We calculated the Fermi velocity and bulk modulus of 6 crystals that contain germanium with PBE, running the calculations in GPAW 26.7.0. The table gathers the results. One column needs no calculation at all: the mean atomic mass comes straight from the formula.

```
crystal             mean Fermi velocity (×10⁵ m/s)  mean atomic mass (u)  bulk modulus (GPa)
GeSiC2 (P4/mmm)                                5.4                  31.2              198.68
GeC (rock salt)                                6.9                  42.3              182.98
TaGe (I4_1md)                                  2.3                 126.8              157.77
TaNbGe2 (P4/mmm)                               4.9                 104.8              147.84
TiGe (rock salt)                               3.5                  60.2              110.17
GePb (zinc blende)                             7.9                 139.9               36.38
```

Of all the crystals listed, GeSiC2 has the highest bulk modulus and GePb the lowest bulk modulus, with 198.68 GPa and 36.38 GPa. Sort the rows by mean atomic mass and the bulk modulus mostly drops as you go, so a higher mean atomic mass usually means a lower bulk modulus. Not every pair follows this rule. TaGe has a higher mean atomic mass than TiGe (126.8 u against 60.2 u), yet its bulk modulus is higher: 157.77 GPa against 110.17 GPa.